Calculated change in volume per atom and distance to the site's neighbours of point defects in crystals that contain silicon

Calculated change in volume per atom and distance to the site's neighbours for 16 point defects in crystals that contain silicon are given in the table. The calculations used GFN1-xTB as implemented in tblite.

```
crystal    crystal structure                                                                defect  change in volume (%)  mean distance to neighbours (Å)
Si3Sn                   C2/m                                                                25% Ga                -4.309                           2.6351
Si3Ge2                  C2/m                                                               5.56% B                -3.205                           2.1513
SiGe3Sn2                P3m1                                            In-doped, cell of 36 atoms                -0.987                           2.6763
Si5GeSn2                 R3m                                             P-doped, cell of 48 atoms                -0.520                           2.4801
Si5Ge7                  P3m1                                                              14.3% As                -0.448                           2.4809
Si3Sn5                 P-43m                                             P-doped, cell of 32 atoms                -0.154                           2.6000
SiGe2Sn                  R3m    Bi-doped, +3% biaxial strain in the (0001) plane, cell of 28 atoms                 0.164                           2.6983
Si2Ge                  P-3m1  Ga-doped, −1.2% biaxial strain in the (0001) plane, cell of 54 atoms                 0.340                           2.4802
Si7Sn                    R3m                                            Bi-doped, cell of 32 atoms                 0.428                           2.6580
Si5Ge3                  Cmm2                                                               2.5% Ga                 0.442                           2.5304
Si2Ge3Sn              Pmn2_1                                                              8.33% Sb                 0.650                           2.6520
Si3Ge3Sn2                 Cm                                            Bi-doped, cell of 32 atoms                 0.754                           2.7029
Si3GeSn2                P3m1                                                              12.5% Bi                 0.790                           2.7074
Si5Ge6Sn                Pmm2                                            Al-doped, cell of 24 atoms                 0.845                           2.5016
Si4SnC5                  R3m                                                               6.67% B                 1.395                           2.0112
Si5Sn                   Imm2                                                                10% Al                 2.743                           2.4784
```

The change in volume per atom does not follow the distance to the site's neighbours in any recognisable pattern here.